## The band gap and effective electron mass of crystals of space group R-3m that contain oxygen

We calculated the band gap and effective electron mass of 10 crystals of space group R-3m that contain oxygen with r2SCAN in the unnamed plane-wave code, and the results are listed below.

```
crystal     band gap (eV)  electron mass (mₑ)
ZnGeO2                0.7                0.40
BaSrO2                3.0                0.52
Mg3ZnGe2O8            3.2                0.32
Cs2Ge2O3              1.5                0.30
ScSiO                 0.3                0.78
Mg2GaIn3O8            2.7                0.28
LuCuO2                2.8                0.68
LiScO2                4.3                0.60
AlGaAu2O4             0.5                0.46
GaAgO2                1.1                0.35
```

No crystal here goes above the effective electron mass of ScSiO, which is 0.78 mₑ, or below that of Mg2GaIn3O8, which is 0.28 mₑ. Sorting by band gap leaves the effective electron mass scattered without a clear pattern.

Calculations of this kind do not tell us whether all of these crystals can actually be made. Some of them exist only on paper.